Here are 11 point defects in crystals that contain carbon with their defect formation energy, maximum shift of a host atom and outward shift of the neighbours. None of these numbers were measured. They come from MACE-MPA-0 calculations run in MACE.

```
crystal,crystal structure,defect,defect formation energy (eV),max. shift of a host atom (Å),mean outward shift of neighbours (Å)
Hf3Al4C6,R-3m,"Al-on-Hf antisite (site 2 of 2), cell of 52 atoms",3.655,0.0,-0.02
Ti3Ta3Al2C4,P3m1,"C vacancy (site 2 of 4), cell of 47 atoms",2.294,0.0,0.03
Hf7TiC4N4,Pmm2,"N-on-C antisite (next to 4 Hf and 2 Ti), cell of 32 atoms",-1.604,0.1,0.02
ZrHfCN,R3m,"N vacancy, cell of 27 atoms",3.488,0.1,0.07
HfC,I4/mmm,"C vacancy, −0.8% biaxial strain in the (001) plane, cell of 31 atoms",1.476,0.1,0.09
ZrTaC2,R-3m,"C vacancy, cell of 27 atoms",1.055,0.1,0.08
MoSi4C5,P3m1,"C-on-Si antisite (site 2 of 4), cell of 40 atoms",3.878,0.2,-0.20
Si3SnC4,P-43m,"C-on-Si antisite, cell of 32 atoms",4.336,0.2,-0.24
ZrSiC2,P3m1,"Zr vacancy (site 1 of 3), cell of 35 atoms",5.681,0.2,-0.11
V2Si3C5,P3m1,"C-on-Si antisite (site 2 of 3), cell of 40 atoms",3.961,0.4,-0.22
TiSiC2,P3m1,"C vacancy (site 3 of 6), cell of 35 atoms",2.703,0.4,0.30
```

In most cases, the crystal with the higher defect formation energy has the smaller outward shift of the neighbours. The tendency does not hold for the C vacancy in TiSiC2 and the N-on-C antisite in Hf7TiC4N4. With 2.703 eV against -1.604 eV, the C vacancy in TiSiC2 has the higher defect formation energy, but with 0.30 Å against 0.02 Å, its outward shift of the neighbours is larger. The Zr vacancy in ZrSiC2 breaks the pattern too when set beside the C-on-Si antisite in V2Si3C5. It has the higher defect formation energy of the two, 5.681 eV against 3.961 eV. Its outward shift of the neighbours of -0.11 Å is still larger than the -0.22 Å found for the C-on-Si antisite in V2Si3C5. At the top for defect formation energy stands the Zr vacancy in ZrSiC2, with 5.681 eV. At the bottom stands the N-on-C antisite in Hf7TiC4N4, with -1.604 eV. Each defect is neutral. Its energy is given for atoms exchanged with the pure elements.